## Computed density and volume per atom of crystals of space group P6_322

Below are the density and volume per atom of 11 crystals of space group P6_322. All values come from PBE calculations run in VASP 6.6.1.

```
crystal	density (g/cm³)	volume per atom (Å³)
Sn3O	6.8	22.9
AlAs3	4.8	21.9
Zr3S	5.8	21.8
Ge3S	4.9	21.2
Zr4HfGe3	8.0	19.8
Hf3H	12.9	17.2
SiO2	2.1	16.2
Ga2SnO4	5.0	15.4
Al3C	2.9	13.5
Mo3H	9.5	12.6
MoH3	6.0	6.9
```

The largest and smallest values of density are found for Hf3H (12.9 g/cm³) and SiO2 (2.1 g/cm³) respectively. The density and the volume per atom show no clear relation in this table. Density is the mean atomic mass divided by the volume per atom. With mass in u and volume in Å³, multiplying by 1.6605 gives g/cm³. Of the crystals listed, 3 contain hydrogen. Their mean density is 9.5 g/cm³, while the others average 5.0 g/cm³. With PBE, densities usually come out slightly too low, because the calculated volumes are slightly larger than measured.